Using SIESTA 5.4.2 with WC, we computed the band gaps for a set of 10 crystals of space group Imm2, listed in the table that follows. Before these calculations, all structures had been relaxed with PBEsol. The mean atomic mass in the table is not a calculated result but follows directly from each formula.

```
crystal        mean atomic mass (u)  band gap (eV)
YScAlN3                        33.8            0.4
Na3LiAgBr2Cl3                  45.0            2.8
Al5SbAs2P2                     46.8            0.9
Si4GeSn                        50.6            0.2
Ni3Pd                          70.6            0.0
ZnCd2SeS2                      72.2            1.2
Nb2AsP                         72.9            0.0
GaIn4Sb5                      113.8            0.0
Pt7Si4                        134.4            0.0
Hf3Ti                         145.8            0.0
```

Sorting the table by band gap shows that the mean atomic mass mostly goes the other way, so a larger band gap tends to go with a lower mean atomic mass. Compare ZnCd2SeS2 with YScAlN3: the band gap is larger for ZnCd2SeS2 (1.2 eV against 0.4 eV), while the mean atomic mass is higher (72.2 u against 33.8 u).